### Calculated Poisson's ratio, birefringence and formation energy of crystals of three elements

The Poisson's ratio, birefringence and formation energy of 12 crystals of three elements were computed at the PBE level with Quantum ESPRESSO. The table below gives the results.

| crystal | structure | Poisson's ratio | birefringence, extraordinary less ordinary index | formation energy (eV/atom) |
|---|---|---|---|---|
| Al4AsP3 | P-43m | 0.2550 | 0.000 | −0.594 |
| HfPbO3 | cubic perovskite | 0.2771 | 0.000 | −2.484 |
| PbZrO3 | cubic perovskite | 0.2863 | 0.000 | −2.412 |
| CsRbH2 | P4/mmm | 0.2026 | −0.006 | −0.163 |
| LiTaO3 | R3c | 0.2181 | 0.022 | −2.713 |
| RbLiH2 | P4/mmm | 0.2076 | −0.044 | 0.005 |
| Mg4HfN4 | P-43m | 0.2605 | 0.000 | −0.755 |
| TaFeSb | half-Heusler | 0.2827 | 0.000 | −0.269 |
| ZrHfO4 | P-4m2 | 0.3810 | −0.133 | −3.434 |
| ScAl5N6 | R3 | 0.2719 | 0.061 | −1.396 |
| ScInO3 | P6_3/mmc | 0.3270 | −0.023 | −2.465 |
| RbKH2 | P4/mmm | 0.1989 | −0.002 | −0.182 |

Where the Poisson's ratio was higher, the formation energy was usually lower. Against this, TaFeSb had a higher Poisson's ratio than LiTaO3 (0.2827 and 0.2181), while its formation energy was higher (−0.269 eV/atom and −2.713 eV/atom). Averaged over the 3 crystals that contain rubidium, the Poisson's ratio was 0.2030, against 0.2844 for the rest.